Ionisation energy, band gap and electron affinity of films that contain caesium

For each of 12 films that contain caesium, the following table gives the ionisation energy, band gap and electron affinity as calculated with HSE06@PBE in GPAW. Prior to computing the properties, each structure was relaxed with r2SCAN.

| crystal | crystal structure | film | ionisation energy (eV) | band gap (eV) | electron affinity (eV) |
|---|---|---|---|---|---|
| CsSbF6(11-20) | R-3 | 11.3 Å | 11.3 | 7.850 | 3.463 |
| CsAsF6(11-20) | R-3 | 3.7 Å | 10.8 | 8.346 | 2.489 |
| CsReO4(001) | I4_1/amd | 7.3 Å | 8.4 | 6.001 | 2.444 |
| Cs2PtBr6(110) | Fm-3m | 7.5 Å | 7.2 | 2.731 | 4.477 |
| CsKF2(110) | P4/mmm | 5.7 Å | 6.8 | 6.125 | 0.688 |
| CsAuBr3(100) | I4/mmm | 11.5 Å | 6.7 | 1.615 | 5.095 |
| Cs2PdI6(100) | I4/mmm | 9.2 Å | 6.5 | 1.773 | 4.774 |
| Cs3BrCl2(11-20) | P-3m1 | 9.9 Å | 6.1 | 5.003 | 1.121 |
| CsAuO(100) | Cmcm | 8.7 Å | 3.8 | 2.116 | 1.658 |
| CsO(010) | Immm | 9.5 Å | 3.6 | 2.565 | 1.033 |
| CsRbO2(100) | Imm2 | 6.3 Å | 3.2 | 2.108 | 1.107 |
| Cs4CdAsP(11-20) | R3m | 15.5 Å | 2.7 | 0.958 | 1.763 |

With 8.346 eV, CsAsF6(11-20) shows the largest band gap in the table, while the smallest band gap, 0.958 eV, belongs to Cs4CdAsP(11-20). There is a general tendency for the ionisation energy to be higher where the band gap is larger.

An exception is CsO(010): its band gap (2.565 eV) is larger than that of CsAuBr3(100) (1.615 eV), yet its ionisation energy, 3.6 eV, is lower than that of CsAuBr3(100) (6.7 eV). CsAuO(100) and Cs2PdI6(100) provide a further exception: with 2.116 eV, the band gap of CsAuO(100) is larger than the 1.773 eV of Cs2PdI6(100), while the ionisation energy of CsAuO(100), at 3.8 eV, is lower than that of Cs2PdI6(100) (6.5 eV). A mean band gap of 7.440 eV is found for the 3 entries that contain fluorine, while the remaining entries give 2.763 eV.